### Mean nearest-neighbour distance and formation energy for crystals of space group Pmm2

SevenNet calculations with SevenNet-0 gave the mean nearest-neighbour distance and formation energy of the 10 crystals of space group Pmm2 tabulated below. The mean atomic mass is not calculated but follows from the formula.

```
crystal     mean nearest-neighbour distance (Å)  mean atomic mass (u)  formation energy (eV/atom)
GeSn3O8                                  2.0015                  46.4                       -1.65
Zr2HfGeO8                                2.0342                  46.8                       -2.83
Ti3TaN4                                  2.1628                  47.6                       -1.45
ZrHfGe2O6                                2.0505                  51.1                       -2.32
ZrTiPb2O6                                2.0559                  64.9                       -2.39
CsLaAl2Ge2                               2.8224                  78.5                       -0.28
In4Co6AgPd                               2.5524                  85.6                        0.17
TaW2MoC4                                 2.2072                  86.6                       -0.14
TaWCN                                    2.2126                  97.7                       -0.31
YZrHf2                                   3.1978                 134.3                        0.12
```

Where the mean nearest-neighbour distance is larger, the formation energy is mostly higher as well. ZrTiPb2O6 and GeSn3O8 run against the tendency. ZrTiPb2O6 has the larger mean nearest-neighbour distance, 2.0559 Å against 2.0015 Å, yet the lower formation energy, -2.39 eV/atom against -1.65 eV/atom. Of these crystals, In4Co6AgPd has the highest formation energy, at 0.17 eV/atom, and Zr2HfGeO8 the lowest formation energy, at -2.83 eV/atom.